For 9 point defects in crystals that contain nitrogen, the maximum gap near the Fermi level and maximum atomic spin moment are given in the following table. The values were obtained from calculations with HSEsol in VASP. For the relaxation of the crystal structures, which was done before these calculations, r2SCAN had been used.

```
crystal   crystal structure                                     defect  max. gap near the Fermi level (eV)  max. spin moment of an atom (μB)
Si3N4                P6_3/m               Si vacancy, cell of 27 atoms                                3.07                              0.76
Si5SnN8                  Pm                                    4.17% O                                2.05                              0.28
Zr3Ge3N8                 C2                 Ga-doped, cell of 28 atoms                                2.06                              0.26
BN                        –                              25% Si, sheet                                1.95                              0.26
ScAlN2                  R3m          Al interstitial, cell of 29 atoms                                2.58                              0.21
Cu3N              ReO3 type                                   11.1% Si                                0.34                              0.16
GaAl3N4                  Pm                  O-doped, cell of 32 atoms                                3.10                              0.13
AlBN2                   R3m  N vacancy (site 1 of 4), cell of 31 atoms                                2.19                              0.11
HfGe5N8                 I-4                 Al-doped, cell of 28 atoms                                2.91                              0.07
```

If the maximum atomic spin moment and the maximum gap near the Fermi level of the crystals are compared, no clear pattern is found. Of all crystals in the table, the Si vacancy in Si3N4 has the largest maximum atomic spin moment, 0.76 μB, while Al-doped HfGe5N8 has the smallest maximum atomic spin moment, 0.07 μB.